Using SIESTA 5.4.2 with PBEsol, we computed the density and band gap of 8 crystals that contain oxygen. The table summarizes the results.

| crystal | structure | density (g/cm³) | band gap (eV) |
|---|---|---|---|
| MgO | rock salt | 3.52 | 4.4 |
| Sr2Ti2O5 | P4/mmm | 5.05 | 0.0 |
| GeSiO3 | cubic perovskite | 5.36 | 2.4 |
| Zr3GeO8 | Pmmm | 5.43 | 1.1 |
| TiWO5 | Pmn2_1 | 5.67 | 0.6 |
| RuSO | Cmmm | 6.15 | 0.0 |
| Pd2PbO3 | Cmmm | 8.88 | 0.0 |
| ZnPdPb2O6 | R3 | 8.99 | 0.0 |

As the density rises, the band gap mostly drops, though not in every case. Compare TiWO5 and Sr2Ti2O5: TiWO5 has the higher density, 5.67 g/cm³ against 5.05 g/cm³, yet its band gap of 0.6 eV is larger than the 0.0 eV found for Sr2Ti2O5.